**Calculated Poisson's ratio, formation energy and isotopically pure lattice thermal conductivity at 300 K of crystals that contain nitrogen**

Using UPET with PET-OMat-S, the Poisson's ratio, formation energy and isotopically pure lattice thermal conductivity at 300 K were calculated for 7 crystals that contain nitrogen, and the results are collected below.

| crystal | Poisson's ratio | formation energy (eV/atom) | lattice thermal conductivity at 300 K, single isotopes (W/(m K)) |
|---|---|---|---|
| AlBAsN (R3m) | 0.2231 | -0.58 | 119.3 |
| AlGa2BN4 (P-42m) | 0.2268 | -0.73 | 74.1 |
| ScInN2 (R3m) | 0.3337 | -0.81 | 62.5 |
| ScInN2 (P3m1) | 0.3257 | -0.83 | 60.0 |
| Al3P2N (Cmc2_1) | 0.2683 | -0.80 | 50.6 |
| Al6AsN5 (P31m) | 0.2534 | -1.13 | 35.1 |
| YScAlN3 (P3m1) | 0.2607 | -1.52 | 6.5 |

A higher isotopically pure lattice thermal conductivity at 300 K is, for the most part, accompanied by a higher formation energy. The tendency does not hold for ScInN2 (R3m) and Al3P2N. Although ScInN2 (R3m) has a higher isotopically pure lattice thermal conductivity at 300 K (62.5 W/(m K), against 50.6 W/(m K) for Al3P2N), its formation energy of -0.81 eV/atom is lower than the -0.80 eV/atom of Al3P2N.